Table of net spin moment per atom and volume per atom for crystals of three elements

For 17 crystals of three elements, the net spin moment per atom and volume per atom given here were calculated with PBE, using the unnamed plane-wave code.

```
crystal,net moment per atom (μB),volume per atom (Å³)
Fe2Co3Ni3 (Pmmm),1.52,11.100
Fe3Co2Ni (Cmmm),2.10,11.550
MnMoB4 (Pmmm),0.00,8.300
MnMoO4 (P2/c),0.83,11.453
V5Mn5Si6 (P31m),0.43,12.494
VWSi2 (Pmc2_1),0.18,13.870
NiCu2S3 (P-6m2),0.06,16.643
SrEuO2 (P4/mmm),1.75,16.907
VTeO (Cmmm),0.47,16.772
NiCu3Pt2 (P-3m1),0.04,13.272
GdPtBi (half-Heusler),2.33,26.111
CaMnSe2 (I4_1/amd),0.00,23.065
Co5Ru3Si8 (Cm),0.05,12.476
FeCo6Pt7 (P4/mmm),1.23,13.611
Co8Si3Ge (Pm),0.26,10.882
FeNiF4 (Cmmm),0.38,12.016
FeNi8Pt7 (Fmmm),0.68,13.209
```

No clear connection between the net spin moment per atom and the volume per atom can be seen among these crystals. Volumes from PBE tend to be a little larger than measured, which makes the densities slightly too low.